### Computed longitudinal speed of sound, density and shear modulus for a set of crystals that contain indium

Each of the 13 crystals that contain indium in this table has its longitudinal speed of sound, density and shear modulus from a SevenNet-0 calculation run in SevenNet.

| crystal | longitudinal speed of sound (km/s) | density (g/cm³) | shear modulus (GPa) |
|---|---|---|---|
| Al3InC2O2 (P3m1) | 7.041 | 4.074 | 49.73 |
| AlInAs2 (P-4m2) | 4.292 | 4.577 | 23.15 |
| CaInAsO (P6_3mc) | 3.970 | 4.601 | 22.25 |
| In6AsP5 (C222) | 4.415 | 4.745 | 27.58 |
| AlIn3Sb2P2 (Cm) | 3.785 | 4.761 | 16.37 |
| In2AsP (Pmm2) | 3.976 | 4.999 | 22.42 |
| Al2In4Sb5As (P3m1) | 3.426 | 5.005 | 12.91 |
| In5SbAs2P2 (R3m) | 3.510 | 5.098 | 15.67 |
| Al3Ga4InN8 (Cm) | 7.625 | 5.168 | 89.29 |
| Ga3InSb2As2 (Pm) | 3.513 | 5.258 | 17.02 |
| Y3Sc2InN6 (Cm) | 6.892 | 5.718 | 83.14 |
| YAl2InN4 (C2/m) | 7.207 | 5.775 | 80.92 |
| In8Ag3Au (Pm-3m) | 2.593 | 7.867 | 7.33 |

There is no obvious trend linking density to longitudinal speed of sound among these crystals.